### Computed distance to the site's neighbours and maximum gap near the Fermi level for a set of point defects in crystals that contain barium

The following table summarises calculated distance to the site's neighbours and maximum gap near the Fermi level for 12 point defects in crystals that contain barium, obtained with r2SCAN in the unnamed code.

| crystal | crystal structure | defect | mean distance to neighbours (Å) | max. gap near the Fermi level (eV) |
|---|---|---|---|---|
| Ba2SrTi3O9 | Pmm2 | 8.33% Ta | 1.98 | 2.361 |
| BaCu2O2 | I4_1/amd | Ag-doped, cell of 30 atoms | 2.08 | 1.664 |
| Ba3BPO3 | P6_3/mmc | Ge-doped, cell of 48 atoms | 3.49 | 1.355 |
| BaBiO3 | R-3 | Sn-doped, cell of 30 atoms | 2.08 | 0.685 |
| Ba2ZrTiO6 | Fm-3m | F-doped, cell of 40 atoms | 2.17 | 2.901 |
| Ba2LaTaO6 | R-3 | Se-doped, cell of 30 atoms | 2.70 | 3.013 |
| Ba2LaRuO6 | P-1 | Cl-doped, cell of 40 atoms | 2.40 | 0.767 |
| Ba4Zr3O10 | I4/mmm | Br-doped, cell of 34 atoms | 2.88 | 3.670 |
| BaAl2O4 | P6_322 | 25% Pb | 2.18 | 2.407 |
| Ba3Nb2O8 | R-3m | Ta-doped, cell of 26 atoms | 1.85 | 5.264 |
| BaTiO3 | P4mm | 12.5% Sr | 2.80 | 2.237 |
| BaY2O4 | spinel | Cs-doped, cell of 56 atoms | 2.66 | 3.840 |

No clear relation between the maximum gap near the Fermi level and the distance to the site's neighbours is apparent in this table.